Listed are 10 crystals that contain tungsten with their density of states at the Fermi level and mean nearest-neighbour distance, as calculated with PBE in CP2K. Unlike the other columns, the mean atomic mass comes from the formula alone.

| crystal | structure | DOS at the Fermi level (states/eV per atom) | mean nearest-neighbour distance (Å) | mean atomic mass (u) |
|---|---|---|---|---|
| NbW | I4_1/amd | 0.7 | 2.7986 | 138.37 |
| VW | Cmmm | 0.9 | 2.6472 | 117.39 |
| RuWSi | P-62m | 1.2 | 2.4480 | 104.33 |
| AlW2N | P6_3/mmc | 0.5 | 2.3359 | 102.17 |
| WN | WC type | 0.5 | 2.1955 | 98.92 |
| TaW2MoCN3 | P3m1 | 0.3 | 2.1710 | 87.33 |
| MgCdW2O6 | R3 | 0.5 | 2.0507 | 60.04 |
| TaWC2 | P3m1 | 0.6 | 2.0337 | 97.20 |
| WMoC2 | P3m1 | 0.3 | 1.9819 | 75.95 |
| WMoO4 | Cmmm | 0.3 | 1.9797 | 57.30 |

The mean density of states at the Fermi level is 0.3 states/eV per atom for the 3 crystals that contain molybdenum and 0.7 states/eV per atom for the remainder. In most cases, the density of states at the Fermi level increases as the mean atomic mass does.

NbW departs from this. Its mean atomic mass is higher than that of RuWSi (138.37 u against 104.33 u), yet its density of states at the Fermi level is lower (0.7 states/eV per atom against 1.2 states/eV per atom). AlW2N is a further exception: its mean atomic mass is higher than that of TaWC2 (102.17 u against 97.20 u), yet its density of states at the Fermi level is lower (0.5 states/eV per atom against 0.6 states/eV per atom).